The table covers 8 nitrogen vacancies. Their outward shift of the neighbours, maximum atomic spin moment, maximum gap near the Fermi level and maximum shift of a host atom were not measured but calculated, using r2SCAN as implemented in VASP 6.6.1.

| crystal | crystal structure | defect | mean outward shift of neighbours (Å) | max. spin moment of an atom (μB) | max. gap near the Fermi level (eV) | max. shift of a host atom (Å) |
|---|---|---|---|---|---|---|
| AlBN2 | P3m1 | N vacancy (next to 1 B), cell of 35 atoms | 0.16 | 0.289 | 2.66 | 0.164 |
| Ga2B3N5 | Cm | N vacancy (site 2 of 5), cell of 29 atoms | 0.15 | 0.173 | 1.50 | 0.292 |
| Al5InN6 | R3 | N vacancy (site 4 of 4), cell of 23 atoms | 0.04 | 0.056 | 2.45 | 0.051 |
| ScAl5N6 | R3 | N vacancy (site 2 of 4), cell of 23 atoms | -0.03 | 0.297 | 1.35 | 0.141 |
| Sc3Al4GaN8 | Cm | N vacancy (site 4 of 8), cell of 31 atoms | -0.03 | 0.177 | 0.83 | 0.089 |
| Si3Ge3N8 | P31c | N vacancy (next to 1 Ge and 2 Si), cell of 27 atoms | -0.06 | 0.207 | 1.21 | 0.222 |
| Si5Ge7N16 | P1 | N vacancy (site 10 of 16), cell of 27 atoms | -0.06 | 0.252 | 1.14 | 0.273 |
| ScAl2N3 | Cm | N vacancy (site 1 of 6), cell of 35 atoms | -0.07 | 0.152 | 1.20 | 0.102 |

Where the maximum gap near the Fermi level was larger, the outward shift of the neighbours was mostly larger too. The N vacancy in Si3Ge3N8 and the N vacancy in Sc3Al4GaN8 did not fit this. The maximum gap near the Fermi level of the N vacancy in Si3Ge3N8 was larger (1.21 eV against 0.83 eV), but its outward shift of the neighbours, -0.06 Å, was smaller than the -0.03 Å of the N vacancy in Sc3Al4GaN8. At the two ends of the range of outward shift of the neighbours stood the N vacancy in AlBN2 with 0.16 Å and the N vacancy in ScAl2N3 with -0.07 Å. The mean outward shift of the neighbours was -0.04 Å for the 3 crystals that contain scandium and 0.05 Å for the rest.